Here are 14 films that contain oxygen with their band gap, electron affinity and ionisation energy. The values come from PW91 calculations run in VASP. The atomic positions and cells were relaxed with PBE first, and the calculations here were run on those structures.

| crystal | crystal structure | film | band gap (eV) | electron affinity (eV) | ionisation energy (eV) |
|---|---|---|---|---|---|
| TaNO(010) | P2_1/c | 10.1 Å | 0.7 | 2.63 | 3.301 |
| In3Cu5O4(100) | P2 | 4.5 Å | 0.5 | 3.87 | 4.324 |
| MgCdO2(110) | P4/mmm | 9.2 Å | 0.5 | 3.87 | 4.364 |
| Cu2O(111) | Pn-3m | 9.9 Å | 0.5 | 4.43 | 4.934 |
| HfO2(001) | I4_1/amd | 7.9 Å | 3.6 | 2.32 | 5.961 |
| LaAlO3(100) | I4/mcm | 10.8 Å | 3.8 | 2.45 | 6.206 |
| Li2TaSbO6(11-20) | R-3 | 5.2 Å | 2.5 | 4.19 | 6.694 |
| Ag2O3(010) | Fdd2 | 13.0 Å | 0.2 | 6.50 | 6.709 |
| ZrO2(110) | I4_1/amd | 5.7 Å | 3.9 | 2.87 | 6.764 |
| CdSO4(100) | Pmn2_1 | 6.6 Å | 2.9 | 4.80 | 7.720 |
| NbBO4(110) | I4_1/amd | 8.9 Å | 2.6 | 5.32 | 7.936 |
| SiGeO4(100) | Cmmm | 12.3 Å | 2.6 | 5.53 | 8.103 |
| SiO2(001) | P4_12_12 | 5.3 Å | 3.3 | 4.85 | 8.113 |
| GeO2(001) | P4_12_12 | 5.5 Å | 2.0 | 6.22 | 8.178 |

Of all the crystals listed, Ag2O3(010) has the largest electron affinity and HfO2(001) the smallest electron affinity: 6.50 eV and 2.32 eV, respectively. There is a general tendency for the electron affinity to be larger where the ionisation energy is higher, with some exceptions. A case that breaks the pattern is ZrO2(110). Its ionisation energy is higher than that of Cu2O(111) (6.764 eV vs. 4.934 eV), and still its electron affinity is smaller, 2.87 eV against 4.43 eV for Cu2O(111).